We calculated the density of states near the Fermi level, volume per atom and density of 10 elemental crystals with AM05 in Quantum ESPRESSO, and the results are listed below.

```
crystal,structure,DOS within 0.2 eV of the Fermi level (states/eV per atom),volume per atom (Å³),density (g/cm³)
Ag,bcc,0.280,16.75,10.7
Au,I4/mmm,0.282,17.09,19.1
Au,P6_3/mmc,0.289,16.95,19.3
Bi,hcp,0.615,30.21,11.5
Y,hcp,1.954,31.75,4.7
Pt,bcc,0.948,15.09,21.5
Co,hcp,0.824,10.30,9.5
Sc,hcp,1.965,23.93,3.1
Ir,bcc,1.931,14.47,22.1
Rb,bcc,0.901,91.41,1.6
```

We looked for a connection between the density and the density of states near the Fermi level in these data, but there is no clear one. Looking down the density of states near the Fermi level column, the largest value belongs to Sc (1.965 states/eV per atom) and the smallest to Ag (0.280 states/eV per atom).